Table of formation energy, density and mean nearest-neighbour distance for crystals of space group C2/m

The table lists the formation energy, density and mean nearest-neighbour distance of 14 crystals of space group C2/m, calculated with r2SCAN in VASP 6.6.1. Unlike the other columns, the mean atomic mass is fixed by the formula alone.

| crystal | formation energy (eV/atom) | density (g/cm³) | mean atomic mass (u) | mean nearest-neighbour distance (Å) |
|---|---|---|---|---|
| Hf4CdPt | -0.431 | 14.0 | 170.2 | 2.92 |
| NiRuMo | 0.113 | 10.6 | 85.2 | 2.57 |
| Ti2W3Si4 | -0.193 | 9.7 | 84.4 | 2.57 |
| Nb2Se5 | -0.554 | 4.0 | 83.0 | 2.41 |
| BaAg2SnS4 | -0.751 | 5.3 | 75.0 | 2.68 |
| CoNiRu | 0.136 | 10.3 | 72.9 | 2.47 |
| ZrTi2MoGe4 | -0.372 | 6.7 | 71.7 | 2.59 |
| TaNb2C3 | -0.601 | 10.0 | 67.1 | 2.23 |
| Zr8SiCN6 | -1.466 | 6.8 | 53.4 | 2.31 |
| Mg3Zn2Cd3S8 | -1.042 | 4.5 | 49.8 | 2.60 |
| ZnGe2O3 | -1.251 | 5.3 | 43.1 | 1.99 |
| CaFeBrO2 | -2.232 | 4.0 | 41.6 | 2.21 |
| GeO2 | -1.816 | 5.9 | 34.9 | 1.89 |
| CaV2O6 | -2.843 | 3.1 | 26.4 | 1.78 |

There is a tendency for the density to be higher when the formation energy is higher. Nb2Se5 and Zr8SiCN6 go against this tendency. Nb2Se5 has the higher formation energy (-0.554 eV/atom against -1.466 eV/atom), yet its density is lower: 4.0 g/cm³ against 6.8 g/cm³. ZrTi2MoGe4 is another exception: it has the higher formation energy (-0.372 eV/atom against -0.601 eV/atom for TaNb2C3), yet its density is lower (6.7 g/cm³ against 10.0 g/cm³). Hf4CdPt has the highest density in the table, 14.0 g/cm³, and CaV2O6 has the lowest density, 3.1 g/cm³. For the 4 entries that contain oxygen, the mean density comes to 4.6 g/cm³. The other entries average 8.2 g/cm³.